Crystals of space group Pm that contain tungsten: volume per atom, lattice parameter b, bulk modulus and Young's modulus

This section reports volume per atom, lattice parameter b, bulk modulus and Young's modulus of 6 crystals of space group Pm that contain tungsten, computed with EAM in LAMMPS.

| crystal | volume per atom (Å³) | b (Å) | bulk modulus (GPa) | Young's modulus (GPa) |
|---|---|---|---|---|
| Ta3W4Mo | 16.91 | 5.156 | 257.19 | 299.4 |
| TaW4Mo3 | 16.79 | 5.145 | 261.68 | 302.7 |
| Ta3AgW4 | 16.98 | 4.611 | 228.85 | 251.9 |
| AlW2Mo3 | 16.21 | 4.526 | 216.23 | 253.7 |
| TaW5Mo2 | 16.07 | 4.500 | 283.41 | 350.2 |
| TaW2Mo3 | 16.06 | 4.496 | 270.60 | 320.8 |

The lattice parameter b and the volume per atom broadly rise together: a larger lattice parameter b usually comes with a larger volume per atom. Ta3W4Mo and Ta3AgW4 do not follow this tendency. Ta3W4Mo has the larger lattice parameter b (5.156 Å against 4.611 Å), but its volume per atom (16.91 Å³) is smaller than that of Ta3AgW4 (16.98 Å³). At the upper end of the lattice parameter b range is Ta3W4Mo with 5.156 Å. At the lower end is TaW2Mo3 with 4.496 Å.